## Band gap, reflectance at 589 nm and density of crystals of three elements from calculation

The table below lists the band gap, reflectance at 589 nm and density of 12 crystals of three elements, all of which were calculated with r2SCAN in VASP 6.6.1.

| crystal | structure | band gap (eV) | reflectance at 589 nm (%) | density (g/cm³) |
|---|---|---|---|---|
| CsCdF3 | cubic perovskite | 4.1 | 5 | 5.6 |
| TlSbF8 | Amm2 | 1.9 | 7 | 5.8 |
| SrSnO3 | Imma | 2.5 | 11 | 6.3 |
| ZnSiN2 | Pna2_1 | 3.9 | 14 | 4.9 |
| CuAsN2 | P1 | 0.0 | 20 | 5.9 |
| CrW3O12 | I4mm | 0.0 | 25 | 6.0 |
| MgGeP2 | I-42d | 1.7 | 31 | 3.0 |
| Mg7CdSi4 | P-43m | 0.0 | 47 | 2.6 |
| Ag4TeSe5 | I4/m | 0.0 | 53 | 7.2 |
| Ta3NbAl12 | Im-3m | 0.0 | 62 | 6.4 |
| Li2AlRh | F-43m | 0.0 | 69 | 4.5 |
| Ag3Au3Sn2 | Pmn2_1 | 0.0 | 75 | 12.5 |

The band gap and the reflectance at 589 nm broadly move in opposite directions, so that crystals whose band gap is larger usually have a lower reflectance at 589 nm. One pair that departs from this trend is ZnSiN2 and TlSbF8. Although the band gap of ZnSiN2 is larger (3.9 eV compared with 1.9 eV), its reflectance at 589 nm of 14 % is higher than the 7 % found for TlSbF8. The reflectance at 589 nm spans a range from 5 % for CsCdF3 up to 75 % for Ag3Au3Sn2.